Below are the maximum atomic spin moment and density of states near the Fermi level of 14 point defects in crystals that contain rhodium. We calculated them with PBEsol, using VASP 6.6.1.

```json
[
  {"crystal": "MnInPd2Rh2", "crystal structure": "Pm", "defect": "12.5% Au", "max. spin moment of an atom (μB)": 3.58, "DOS within 0.4 eV of the Fermi level (states/eV per atom)": 0.88},
  {"crystal": "MnRhAs", "crystal structure": "P-62m", "defect": "16.7% Cu", "max. spin moment of an atom (μB)": 3.24, "DOS within 0.4 eV of the Fermi level (states/eV per atom)": 0.56},
  {"crystal": "Fe4Co3Rh", "crystal structure": "P4/mmm", "defect": "Co vacancy (site 3 of 3), cell of 31 atoms", "max. spin moment of an atom (μB)": 2.85, "DOS within 0.4 eV of the Fermi level (states/eV per atom)": 0.81},
  {"crystal": "Al2RhRu", "crystal structure": "P4/mmm", "defect": "12.5% Mn", "max. spin moment of an atom (μB)": 2.83, "DOS within 0.4 eV of the Fermi level (states/eV per atom)": 0.34},
  {"crystal": "Rh", "crystal structure": "fcc", "defect": "Mn-doped, cell of 27 atoms", "max. spin moment of an atom (μB)": 2.64, "DOS within 0.4 eV of the Fermi level (states/eV per atom)": 1.31},
  {"crystal": "Co2Rh", "crystal structure": "P3m1", "defect": "8.33% Ni", "max. spin moment of an atom (μB)": 1.84, "DOS within 0.4 eV of the Fermi level (states/eV per atom)": 1.16},
  {"crystal": "Co7Ag3Rh2", "crystal structure": "P3m1", "defect": "14.3% Al", "max. spin moment of an atom (μB)": 1.82, "DOS within 0.4 eV of the Fermi level (states/eV per atom)": 0.96},
  {"crystal": "CoRh", "crystal structure": "R-3m", "defect": "Cu-doped, cell of 32 atoms", "max. spin moment of an atom (μB)": 1.76, "DOS within 0.4 eV of the Fermi level (states/eV per atom)": 1.42},
  {"crystal": "Co3Rh", "crystal structure": "Cu3Au type", "defect": "Au-doped, cell of 32 atoms", "max. spin moment of an atom (μB)": 1.69, "DOS within 0.4 eV of the Fermi level (states/eV per atom)": 1.36},
  {"crystal": "PtRhRu2", "crystal structure": "P3m1", "defect": "25% Co", "max. spin moment of an atom (μB)": 1.59, "DOS within 0.4 eV of the Fermi level (states/eV per atom)": 1.25},
  {"crystal": "RhRu7", "crystal structure": "P-6m2", "defect": "3.57% Mn", "max. spin moment of an atom (μB)": 1.48, "DOS within 0.4 eV of the Fermi level (states/eV per atom)": 0.88},
  {"crystal": "PtRh", "crystal structure": "R-3m", "defect": "25% Ni", "max. spin moment of an atom (μB)": 0.90, "DOS within 0.4 eV of the Fermi level (states/eV per atom)": 1.49},
  {"crystal": "CaRhO3", "crystal structure": "Cmcm", "defect": "5.56% N", "max. spin moment of an atom (μB)": 0.21, "DOS within 0.4 eV of the Fermi level (states/eV per atom)": 0.49},
  {"crystal": "Al3CoNiRh", "crystal structure": "Immm", "defect": "Co vacancy (site 1 of 2), cell of 23 atoms", "max. spin moment of an atom (μB)": 0.00, "DOS within 0.4 eV of the Fermi level (states/eV per atom)": 0.47}
]
```

The maximum atomic spin moment ranges from 0.00 μB for the Co vacancy in Al3CoNiRh to 3.58 μB for MnInPd2Rh2 with 12.5% Au. The maximum atomic spin moment says little about the density of states near the Fermi level here. The two do not follow each other in any clear way.